**Crystals that contain phosphorus compared by effective electron mass, bulk modulus and Debye temperature**

What follows is a table of 12 crystals that contain phosphorus. For each, the effective electron mass, bulk modulus and Debye temperature come from calculations with PBEsol, carried out in the unnamed code.

| crystal | structure | electron mass (mₑ) | bulk modulus (GPa) | elastic Debye temperature (K) |
|---|---|---|---|---|
| Mg2GeSnAs3P | P1 | 0.079 | 56.1 | 276.7 |
| Ag2AsPN4 | I-4 | 0.292 | 170.6 | 443.7 |
| Na2Mg2SbP | Cm | 0.103 | 22.5 | 258.6 |
| Zn3In3AsP2Te3 | Cm | 0.043 | 55.9 | 243.7 |
| Al4Ga2Sb3AsP2 | Pm | 0.107 | 63.9 | 331.7 |
| AlGaIn2As2P2 | Fmm2 | 0.066 | 68.9 | 318.4 |
| Cd2Si2AsP3 | C2 | 0.336 | 78.6 | 354.8 |
| Al2Ga4As5P | C222 | 0.070 | 72.6 | 360.5 |
| Al2AsP | P3m1 | 0.362 | 79.3 | 443.1 |
| GaIn5As2P4 | P1 | 0.028 | 65.1 | 288.4 |
| Ba2SbPO6 | Fm-3m | 0.387 | 153.1 | 469.4 |
| GaIn2AsP2 | Cc | 0.039 | 67.7 | 306.0 |

No crystal here exceeds Ba2SbPO6 in effective electron mass, which reaches 0.387 mₑ, and none falls below GaIn5As2P4, at 0.028 mₑ. There is a general tendency in the table for a higher Debye temperature to go along with a larger effective electron mass. The tendency does not hold everywhere. Compared with Na2Mg2SbP, AlGaIn2As2P2 has a higher Debye temperature (318.4 K against 258.6 K) but a smaller effective electron mass (0.066 mₑ against 0.103 mₑ). Likewise, when Al2Ga4As5P is compared with Al4Ga2Sb3AsP2, the Debye temperature is higher for Al2Ga4As5P (360.5 K, against 331.7 K for Al4Ga2Sb3AsP2), but the effective electron mass of Al2Ga4As5P is smaller than that of Al4Ga2Sb3AsP2, with 0.070 mₑ against 0.107 mₑ. On average, the effective electron mass is 0.044 mₑ for the 4 crystals that contain indium and 0.217 mₑ for the remaining ones. Compare Cd2Si2AsP3 and Al2Ga4As5P. Their Debye temperature hardly differs, at 354.8 K and 360.5 K, while their effective electron mass is clearly apart, at 0.336 mₑ and 0.070 mₑ.